Band gap, volume per atom and density calculated for crystals that contain oxygen

Using the unnamed code with PBE+D3(BJ), we computed the band gap, volume per atom and density of 12 crystals that contain oxygen, and the table reports the results. The mean atomic mass needs no calculation, since it follows from the chemical formula alone. Band gaps calculated with PBE+D3(BJ) are usually smaller than measured ones.

```
crystal,band gap (eV),mean atomic mass (u),volume per atom (Å³),density (g/cm³)
SnO (C2),0.00,67.4,17.5,6.38
CeO2 (CdI2 type),2.23,57.4,16.9,5.62
PbO2 (CdI2 type),0.31,79.7,15.0,8.81
HfO2 (CdI2 type),4.48,70.2,14.2,8.23
InMoSbO6 (P2_12_12),2.44,47.6,14.0,5.65
SiO2 (Ibam),4.82,20.0,13.0,2.57
ZnO (wurtzite),0.77,40.7,12.1,5.60
HfO2 (P2_1/c),4.04,70.2,11.6,10.02
HfO2 (Pca2_1),4.40,70.2,11.2,10.38
Ga2O3 (P-3m1),2.21,37.5,10.7,5.81
Ga2O3 (R-3c),2.58,37.5,9.9,6.29
HCO2 (Pbca),3.21,11.3,9.8,1.91
```

Among these crystals, HfO2 (Pca2_1) has the highest density, 10.38 g/cm³, and HCO2 the lowest, 1.91 g/cm³. The mean atomic mass and the density broadly rise together: a higher mean atomic mass usually goes with a higher density. Compared with Ga2O3 (R-3c), CeO2 has a higher mean atomic mass (57.4 u versus 37.5 u) but a density that is lower (5.62 g/cm³ versus 6.29 g/cm³), contrary to the general tendency. Density is the mean atomic mass divided by the volume per atom. Compared with Ga2O3 (R-3c), CeO2 has the heavier atoms but also the larger volume per atom, 16.9 Å³ against 9.9 Å³. The larger volume is what makes CeO2 the less dense crystal. Averaged over the 3 crystals that contain hafnium, the density is 9.54 g/cm³. For the remaining crystals, the average is 5.40 g/cm³.